## Crystals with the spinel structure compared by lattice parameter a and shear modulus

For 8 crystals with the spinel structure, the lattice parameter a and shear modulus given here were calculated with PET-MAD-S 1.6, using UPET.

```
crystal     a (Å)  shear modulus (GPa)
MgIn2O4    8.9375                   63
MgAl2Se4  10.7527                   32
ZrHf2N4    9.0435                  100
Na2WSe4   11.5924                   12
Na2WS4    11.0609                   15
ZnIn2O4    8.9197                   62
In2CdO4    9.1930                   43
CaIn2O4    9.2724                   42
```

The highest shear modulus in the table belongs to ZrHf2N4 (100 GPa), the lowest to Na2WSe4 (12 GPa). For most pairs of crystals in the table, the one with the larger lattice parameter a has the lower shear modulus.

The tendency does not hold for ZrHf2N4 and ZnIn2O4. With a lattice parameter a of 9.0435 Å, ZrHf2N4 exceeds ZnIn2O4 (8.9197 Å) in this respect, but its shear modulus of 100 GPa is higher than that of ZnIn2O4, which is 62 GPa. MgIn2O4 and ZrHf2N4 have nearly the same lattice parameter a, 8.9375 Å and 9.0435 Å, yet differ clearly in shear modulus, with 63 GPa against 100 GPa.